Band gap, mean nearest-neighbour distance and Poisson's ratio of crystals that contain hafnium

For 11 crystals that contain hafnium we calculated the band gap, mean nearest-neighbour distance and Poisson's ratio with LAK, using VASP, and the results are collected in the table below.

| crystal | structure | band gap (eV) | mean nearest-neighbour distance (Å) | Poisson's ratio |
|---|---|---|---|---|
| HfSi2GeO8 | Immm | 3.3 | 1.8292 | 0.27 |
| HfSiC2 | P-4m2 | 0.3 | 2.0068 | 0.34 |
| HfC | zinc blende | 0.8 | 2.1892 | 0.36 |
| HfO2 | fluorite | 4.5 | 2.1962 | 0.31 |
| SrHfO3 | cubic perovskite | 4.5 | 2.2348 | 0.25 |
| HfPbO3 | cubic perovskite | 3.0 | 2.2450 | 0.27 |
| HfN | rock salt | 0.0 | 2.2742 | 0.25 |
| HfC | rock salt | 0.0 | 2.3312 | 0.19 |
| HfPtSi | half-Heusler | 1.6 | 2.6407 | 0.31 |
| SrHfS3 | cubic perovskite | 1.3 | 2.6986 | 0.28 |
| SrHfSe3 | cubic perovskite | 0.8 | 2.8338 | 0.30 |

Within this table, the Poisson's ratio and the mean nearest-neighbour distance show no clear relation to each other. The highest Poisson's ratio in the table belongs to HfC (zinc blende), at 0.36, while HfC (rock salt) has the lowest, at 0.19.